The table below lists the degree of spin polarisation near the Fermi level and maximum atomic spin moment of 8 crystals of 5 elements, all calculated with LDA in VASP. Structural relaxation was done in a separate step with r2SCAN, ahead of these calculations.

```
crystal        structure  degree of spin polarisation (%)  max. spin moment of an atom (μB)
Ba2Fe2Se2Cl2O     I4/mmm                             80.7                               3.4
Ba2Fe2Se2Br2O     I4/mmm                             72.2                               3.4
SrZrVPbO6          F-43m                             68.7                               0.8
BaSrZrVO6          F-43m                             64.3                               0.8
Ba2Fe2H2Se2O      I4/mmm                             60.5                               3.3
Ba2Fe2Se2OF2      I4/mmm                             57.4                               3.3
SrMgZrVO6          F-43m                             57.1                               0.8
SrCaZrVO6          F-43m                             51.7                               0.7
```

Ba2Fe2Se2Cl2O stands out with the highest degree of spin polarisation near the Fermi level in the table (80.7 %), and SrCaZrVO6 has the lowest degree of spin polarisation near the Fermi level (51.7 %). Sorting the table by maximum atomic spin moment shows that the degree of spin polarisation near the Fermi level mostly increases along with it, in the sense that a larger maximum atomic spin moment tends to go with a higher degree of spin polarisation near the Fermi level. Compare Ba2Fe2Se2OF2 with SrZrVPbO6: the maximum atomic spin moment is larger for Ba2Fe2Se2OF2 (3.3 μB against 0.8 μB), while the degree of spin polarisation near the Fermi level is lower (57.4 % against 68.7 %).